## Calculated change in volume per atom and maximum atomic spin moment of point defects in crystals that contain nitrogen

Listed here are 7 point defects in crystals that contain nitrogen with their change in volume per atom and maximum atomic spin moment, each obtained from a PBEsol calculation in VASP.

| crystal | crystal structure | defect | change in volume (%) | max. spin moment of an atom (μB) |
|---|---|---|---|---|
| InAlN2 | I-42d | Hg-doped, cell of 40 atoms | 2.513 | 0.11 |
| YAl2GaN4 | P-42m | Pb-doped, cell of 32 atoms | 3.776 | 0.12 |
| TiN | rock salt | Mn-doped, cell of 32 atoms | −0.310 | 2.99 |
| ZrTiN2 | R-3m | 25% V | −0.876 | 0.96 |
| BN | wurtzite | Hg-doped, cell of 36 atoms | 8.033 | 0.15 |
| AlN | zinc blende | C-doped, cell of 32 atoms | 1.162 | 0.26 |
| Sc2AlN3 | Cmc2_1 | Pb-doped, cell of 36 atoms | 3.435 | 0.19 |

Ranked by maximum atomic spin moment, Mn-doped TiN stands at the top with 2.99 μB and Hg-doped InAlN2 at the bottom with 0.11 μB. As a rule, a larger maximum atomic spin moment goes along with a smaller change in volume per atom in this table.

Against this trend, Hg-doped BN has a larger maximum atomic spin moment than Hg-doped InAlN2 (0.15 μB and 0.11 μB), but its change in volume per atom of 8.033 % is larger than the 2.513 % of Hg-doped InAlN2. Of the crystals listed, 4 contain aluminium. Their mean maximum atomic spin moment is 0.17 μB, while the remaining ones average 1.37 μB.